# Table of Young's modulus, maximum zone-centre phonon frequency without LO shift, transverse speed of sound and Poisson's ratio: crystals that contain yttrium

Below are 11 crystals that contain yttrium. Their Young's modulus, maximum zone-centre phonon frequency without LO shift, transverse speed of sound and Poisson's ratio come from MACE-MPA-0 calculations run in MACE.

```
crystal,Young's modulus (GPa),"max. phonon at Γ, no LO shift (cm⁻¹)",transverse speed of sound (km/s),Poisson's ratio
La2YCu3O6 (C2/m),90.9,633.98,2.549,0.3547
Y2Sc2AlInP6 (P2/m),92.5,327.76,2.937,0.3260
YGaO3 (C2/m),138.6,672.62,3.268,0.3164
LuYAl2O6 (Pm),202.2,640.71,3.639,0.3026
LaYCr2O6 (R3),200.0,687.49,3.604,0.2972
Y3Zn2Au (P4/mmm),84.3,132.35,2.151,0.2821
YScIn2N4 (R-3m),191.2,490.76,3.366,0.2650
Y6ScAlN8 (P2/m),255.2,586.55,4.335,0.2417
YScInN3 (I4mm),231.3,562.81,3.934,0.2340
YSc2AlN4 (P4/mmm),300.4,718.74,5.186,0.2243
YScN2 (P4/mmm),339.8,517.73,5.309,0.1916
```

No crystal here has a transverse speed of sound above that of YScN2, which is 5.309 km/s, and none has one below that of Y3Zn2Au, which is 2.151 km/s. Sorted by transverse speed of sound, the crystals stand in exactly the same order as sorted by Young's modulus, without exception. The mean transverse speed of sound is 4.426 km/s for the 5 crystals that contain nitrogen and 3.025 km/s for those that do not.